### Table of Young's modulus, lattice parameter b, bulk modulus and mean nearest-neighbour distance for crystals of space group P1 that contain arsenic

I calculated the Young's modulus, lattice parameter b, bulk modulus and mean nearest-neighbour distance of 9 crystals of space group P1 that contain arsenic with MACE-MPA-0, using MACE 0.3.16, and the table lists the results.

```
crystal         Young's modulus (GPa)  b (Å)  bulk modulus (GPa)  mean nearest-neighbour distance (Å)
Zn4AsPH2O10                        71   5.84               55.25                                 1.57
BiSbAsPO10                         83   5.65               58.51                                 1.74
TiGe3As4O2                         37   6.38               22.73                                 2.09
Bi6Sb2AsPCl2O8                     40   7.81               25.35                                 2.33
Al2Ga4AsP5                        108   6.78               84.50                                 2.39
Al2Ga4As5P                         91   6.97               75.60                                 2.44
Al5Sb2AsP2                         90   7.08               72.83                                 2.45
Al2In2SbAs2P                       69   8.50               60.54                                 2.51
AlGa2In3As6                        66   7.31               57.79                                 2.53
```

A larger lattice parameter b mostly goes with a larger mean nearest-neighbour distance in this table. Bi6Sb2AsPCl2O8 has a larger lattice parameter b than Al2Ga4As5P (7.81 Å against 6.97 Å), yet its mean nearest-neighbour distance is smaller: 2.33 Å against 2.44 Å.